In this example we computed the band gap and effective electron mass of 6 crystals that contain fluorine. Every calculation used TPSS and was run in Quantum ESPRESSO 7.5. Before these calculations, the crystal structures had been relaxed with PBEsol.

```
crystal         structure  band gap (eV)  electron mass (mₑ)
RbBr2F             P4/mmm           1.80                0.38
RbCdF3   cubic perovskite           3.58                0.44
BaIF               P4/nmm           4.02                0.46
BaBrF              P4/nmm           4.96                0.51
BaClF              P4/nmm           5.65                0.55
CaF2             fluorite           7.96                0.56
```

Looking down the band gap column, we found the largest value for CaF2 (7.96 eV) and the smallest for RbBr2F (1.80 eV). We ranked the crystals twice, once by effective electron mass and once by band gap. The two rankings were identical. We then looked at a series in which one element moved down its group while the rest stayed the same: BaClF 5.65 eV, BaBrF 4.96 eV, BaIF 4.02 eV. Here the band gap fell each time.